## Films with (001) faces that contain oxygen compared by surface energy and mean nearest-neighbour distance

The table lists the surface energy and mean nearest-neighbour distance of 9 films with (001) faces that contain oxygen. All values were calculated with MACE-MPA-0 in MACE 0.3.16.

| crystal | crystal structure | film | surface energy (J/m²) | mean nearest-neighbour distance (Å) |
|---|---|---|---|---|
| Al2Si2O7(001) | C2/c | 8.8 Å | 1.34 | 1.6473 |
| VO2(001) | P4_2/mnm | 5.6 Å | 1.13 | 1.8067 |
| ZrGeO4(001) | I4_1/a | 5.3 Å | 0.87 | 1.8576 |
| ScAlO3(001) | Pnma | 7.5 Å | 1.59 | 1.9198 |
| YNbO4(001) | P2/c | 10.6 Å | 0.83 | 1.9701 |
| ZnSnO3(001) | C2/m | 11.8 Å | 0.61 | 1.9772 |
| MgSn2O5(001) | Cmcm | 5.1 Å | 1.68 | 1.9846 |
| ZnSn2O5(001) | Cmcm | 5.2 Å | 1.61 | 1.9932 |
| LaBiO4(001) | C2/c | 8.3 Å | 0.79 | 2.1788 |

For surface energy, MgSn2O5(001) stands at the top with 1.68 J/m². ZnSnO3(001) stands at the bottom with 0.61 J/m². We find no clear link between mean nearest-neighbour distance and surface energy in these crystals. The mean nearest-neighbour distance of YNbO4(001) (1.9701 Å) is close to that of MgSn2O5(001) (1.9846 Å). The surface energy, however, is 0.83 J/m² for YNbO4(001) and 1.68 J/m² for MgSn2O5(001).